This entry gives the calculated mean nearest-neighbour distance and phonon-limited resistivity at 300 K for 18 crystals of the CsCl type, obtained with PBEsol in the unnamed plane-wave code. Unlike the other columns, the mean atomic mass follows directly from the formula, not from the calculations.

```
crystal  mean atomic mass (u)  mean nearest-neighbour distance (Å)  resistivity from phonons at 300 K (μΩ cm)
LiPd                    56.68                               2.5453                                          3
AlCo                    42.96                               2.4446                                          4
TaMo                   138.45                               2.7668                                          4
MgRh                    63.61                               2.6698                                          5
LiMg                    15.62                               2.9572                                          7
BeNi                    33.85                               2.2372                                          7
AlPd                    66.70                               2.6351                                          8
SrLi                    47.28                               3.6232                                         15
ScAl                    35.97                               2.8966                                         16
YCu                     76.23                               2.9658                                         17
TaV                    115.95                               2.7123                                         18
ScCu                    54.25                               2.7787                                         22
ReW                    185.03                               2.7006                                         22
BaCd                   124.87                               3.5943                                         23
LiZr                    49.08                               2.8767                                         34
LaMg                    81.61                               3.3830                                         41
BaLi                    72.14                               3.7605                                         41
YZn                     77.14                               3.0489                                         65
```

At 65 μΩ cm, the phonon-limited resistivity at 300 K of YZn is the highest in the table. The lowest phonon-limited resistivity at 300 K belongs to LiPd, with 3 μΩ cm. A higher phonon-limited resistivity at 300 K generally goes along with a larger mean nearest-neighbour distance in this table, although the trend is not strict. Compared with SrLi, LiZr has a higher phonon-limited resistivity at 300 K (34 μΩ cm against 15 μΩ cm) and still a mean nearest-neighbour distance that is smaller (2.8767 Å against 3.6232 Å). ReW and LiMg also break the tendency. The phonon-limited resistivity at 300 K of ReW is higher (22 μΩ cm against 7 μΩ cm), but its mean nearest-neighbour distance is smaller, at 2.7006 Å against 2.9572 Å.